**Computed distance to the site's neighbours and change in volume per atom for a set of point defects in crystals that contain potassium**

The table below lists the distance to the site's neighbours and change in volume per atom of 14 point defects in crystals that contain potassium. All values were calculated with PBE in GPAW 26.7.0.

```
crystal    crystal structure                                                             defect  mean distance to neighbours (Å)  change in volume (%)
KO                     P-62m                                          N-doped, cell of 36 atoms                           1.4041                 0.789
KFeS2                   C2/c                                         Sb-doped, cell of 32 atoms                           2.5261                 1.101
KPt2Se3                 R-3m                                         Cu-doped, cell of 24 atoms                           2.5492                -0.603
K8LiAlP4                C2/m                                                             25% Ge                           2.5514                 4.482
K2MnTe2                 Ibam                                                           12.5% Sb                           2.6674                -0.282
K3Au3Sb2                R-3m                                         Se-doped, cell of 32 atoms                           2.7070                -1.018
RbKH2                   R-3m                                         Ba-doped, cell of 28 atoms                           2.7643                 1.234
KO3                   I4/mcm                                         Ba-doped, cell of 32 atoms                           2.8151                -0.714
KNaLi2Se2               P4mm                                         Sb-doped, cell of 24 atoms                           2.8537                 4.136
CsKGaAgF6              F-43m                                         Ba-doped, cell of 40 atoms                           2.9232                 0.375
KMgAs                   Pmmn  Bi-doped, −3% biaxial strain in the (100) plane, cell of 24 atoms                           2.9507                 3.263
KNaSe           half-Heusler                                                           12.5% Sr                           3.0344                 1.532
CsK5Cl6                 C2/m                                                           8.33% Te                           3.4609                 3.617
K2Te                    Immm  Sb-doped, +1% biaxial strain in the (110) plane, cell of 24 atoms                           3.6210                 0.058
```

Of the crystals in the table, K8LiAlP4 with 25% Ge has the largest change in volume per atom, at 4.482 %, and Se-doped K3Au3Sb2 has the smallest, at -1.018 %. The distance to the site's neighbours does not follow the change in volume per atom in any clear way across this set.